Calculated values of formation energy, mean nearest-neighbour distance, maximum zone-centre phonon frequency without LO shift and minimum direct gap for 17 crystals that contain chlorine follow. Method: PBEsol, program: VASP.

| crystal | structure | formation energy (eV/atom) | mean nearest-neighbour distance (Å) | max. phonon at Γ, no LO shift (cm⁻¹) | minimum direct gap (eV) |
|---|---|---|---|---|---|
| Cs2InCuCl6 | P-3m1 | -1.405 | 2.74 | 266.2 | 1.023 |
| Cs2NaBiCl6 | Fm-3m | -1.656 | 2.91 | 276.5 | 3.841 |
| Cs2SnCl6 | Fm-3m | -1.594 | 2.72 | 292.4 | 2.613 |
| K3BrCl2 | I4/mmm | -1.933 | 3.13 | 144.1 | 4.669 |
| Sr3PCl3 | Pm-3m | -2.070 | 2.98 | 225.9 | 1.466 |
| CsInCl2 | Cmcm | -1.350 | 3.10 | 160.2 | 1.433 |
| Rb2Ca2BrCl5 | Cmmm | -2.246 | 2.86 | 279.4 | 4.640 |
| ZnCl2 | Pnnm | -1.087 | 2.39 | 299.7 | 3.197 |
| CsRbGe2Cl6 | Pm | -1.364 | 2.54 | 313.7 | 3.615 |
| YBi2ClO4 | P4/mmm | -2.141 | 2.38 | 532.8 | 1.527 |
| Mg2BrCl3 | P-6m2 | -1.631 | 2.44 | 346.4 | 2.857 |
| KAgCl2 | Cm | -1.094 | 2.64 | 215.9 | 1.973 |
| Ag2BrCl | P3m1 | -0.387 | 2.58 | 189.4 | 0.938 |
| CsAsCl4 | Cmmm | -1.088 | 2.61 | 272.9 | 2.172 |
| Na2BH4ClO4 | P4/nmm | -1.660 | 1.37 | 3527.3 | 4.638 |
| Cs3MgCl5 | I4/mcm | -2.008 | 2.83 | 383.2 | 4.510 |
| CsAgCl2 | Cmcm | -1.248 | 2.75 | 222.4 | 2.627 |

The maximum zone-centre phonon frequency without LO shift and the mean nearest-neighbour distance tend to move in opposite directions across the table. The trend breaks for Rb2Ca2BrCl5 and Ag2BrCl. Although the maximum zone-centre phonon frequency without LO shift of Rb2Ca2BrCl5 is higher, at 279.4 cm⁻¹ against 189.4 cm⁻¹, its mean nearest-neighbour distance of 2.86 Å is larger than the 2.58 Å of Ag2BrCl.